## Films that contain oxygen compared by band gap, ionisation energy and electron affinity

What follows is a table of 13 films that contain oxygen, each given with its band gap, ionisation energy and electron affinity. None of these figures was measured: they come from calculations with HSEsol, carried out in VASP. Relaxation of the crystal structures preceded these calculations and was carried out with r2SCAN.

| crystal | crystal structure | film | band gap (eV) | ionisation energy (eV) | electron affinity (eV) |
|---|---|---|---|---|---|
| Y2O3(0001) | P-3m1 | 11.6 Å | 5.57 | 7.4 | 1.9 |
| Sr2TiSnO6(100) | I4/m | 5.6 Å | 4.54 | 6.5 | 2.0 |
| CaTiO3(001) | Pnma | 5.3 Å | 4.50 | 7.0 | 2.6 |
| ScInO3(0001) | R-3 | 14.3 Å | 4.41 | 7.2 | 2.8 |
| HfTiO4(100) | I-4m2 | 7.8 Å | 4.57 | 8.0 | 3.4 |
| SrBiIO2(100) | Cmcm | 8.8 Å | 1.90 | 6.3 | 4.4 |
| Ta2O5(001) | C2/c | 5.4 Å | 4.09 | 8.6 | 4.5 |
| BiVO4(110) | I4_1/amd | 10.3 Å | 3.71 | 8.6 | 4.9 |
| MgZn2CdO4(010) | Amm2 | 8.0 Å | 0.65 | 5.6 | 5.0 |
| CdO(11-20) | wurtzite | 7.3 Å | 1.84 | 6.8 | 5.0 |
| GeO2(0001) | P3_221 | 7.6 Å | 4.58 | 9.6 | 5.0 |
| LiGaPb2O6(10-10) | P-31m | 18.7 Å | 1.07 | 7.4 | 6.4 |
| PbO2(110) | rutile | 14.1 Å | 0.65 | 8.5 | 7.8 |

Separating out the 3 crystals that contain titanium gives an average band gap of 4.54 eV for this group and 2.85 eV for all others. Where the electron affinity is larger, the band gap is generally smaller. The tendency does not hold everywhere. For GeO2(0001), the electron affinity is 5.0 eV, above the 2.8 eV of ScInO3(0001), but the band gap of GeO2(0001), 4.58 eV, is larger than that of ScInO3(0001), 4.41 eV.